Here you'll find 6 crystals that contain boron. For each, the volume per atom and maximum atomic spin moment were calculated with PBE in VASP.

| crystal | structure | volume per atom (Å³) | max. spin moment of an atom (μB) |
|---|---|---|---|
| Mn3Cr2B2 | C2/c | 9.5 | 0.0 |
| ScMnB2 | P6_3/mmc | 11.3 | 0.5 |
| LaCo2BO6 | R32 | 10.5 | 1.9 |
| Y4Fe13B4 | Cmmm | 14.2 | 2.4 |
| YNiB4 | I4/mmm | 10.1 | 0.0 |
| Mn3Tc4B3 | Cmc2_1 | 10.9 | 1.6 |

There is a general tendency here: the maximum atomic spin moment is mostly larger where the volume per atom is larger. Compare ScMnB2 with LaCo2BO6. Although the volume per atom of ScMnB2 is larger (11.3 Å³ against 10.5 Å³), its maximum atomic spin moment is smaller, at 0.5 μB against 1.9 μB.

PBE usually gives volumes slightly larger than measured, so the densities come out slightly too low.